Density of states near the Fermi level, maximum atomic spin moment, work function and surface energy of films that contain nickel

The table lists the density of states near the Fermi level, maximum atomic spin moment, work function and surface energy of 14 films that contain nickel. All values were calculated with PBEsol in Quantum ESPRESSO.

```
crystal         crystal structure    film  DOS within 0.2 eV of the Fermi level (states/eV per atom)  max. spin moment of an atom (μB)  work function (eV)  surface energy (J/m²)
CaCoNiAs2(100)              I-4m2   8.0 Å                                                        0.7                              0.33                4.28                   1.12
NiAu(001)                    C2/m  17.1 Å                                                        1.3                              0.60                5.29                   1.58
VNiP(110)            half-Heusler   5.7 Å                                                        0.9                              1.23                4.63                   1.59
NiPd(001)                    C2/m  17.3 Å                                                        1.5                              0.88                5.00                   2.11
Ni2Pd(11-20)                P-3m1   6.5 Å                                                        1.8                              0.86                4.69                   2.17
CoNi3(0001)              P6_3/mmc   6.0 Å                                                        1.4                              1.95                5.21                   2.29
FeNi(001)                    Pmma  12.9 Å                                                        0.8                              2.84                4.61                   2.41
Ni2Cu(100)                 I4/mmm   4.9 Å                                                        1.6                              0.68                4.51                   2.47
CoNi2Pt3(110)              P4/mmm   7.5 Å                                                        1.4                              2.08                5.33                   2.48
NiPt(110)                  P4/mmm   5.7 Å                                                        1.7                              0.88                5.43                   2.48
Co2Ni(0001)             CdI2 type  18.0 Å                                                        1.1                              1.82                5.29                   2.71
Fe2Ni(110)                 I4/mmm   8.6 Å                                                        1.0                              2.86                4.58                   2.78
CoNi(11-20)                  R-3m   7.3 Å                                                        1.3                              1.96                4.48                   2.82
FeCo2Ni(100)                I-4m2   7.0 Å                                                        1.1                              2.90                4.77                   2.89
```

Crystals with a higher surface energy mostly have a larger maximum atomic spin moment. One exception is Ni2Cu(100). It has a higher surface energy than VNiP(110) (2.47 J/m² against 1.59 J/m²), but a smaller maximum atomic spin moment (0.68 μB against 1.23 μB). Compare also Co2Ni(0001) with FeNi(001). Co2Ni(0001) has the higher surface energy of the two (2.71 J/m² and 2.41 J/m²). Even so, the maximum atomic spin moment of Co2Ni(0001) is smaller: 1.82 μB, against 2.84 μB for FeNi(001).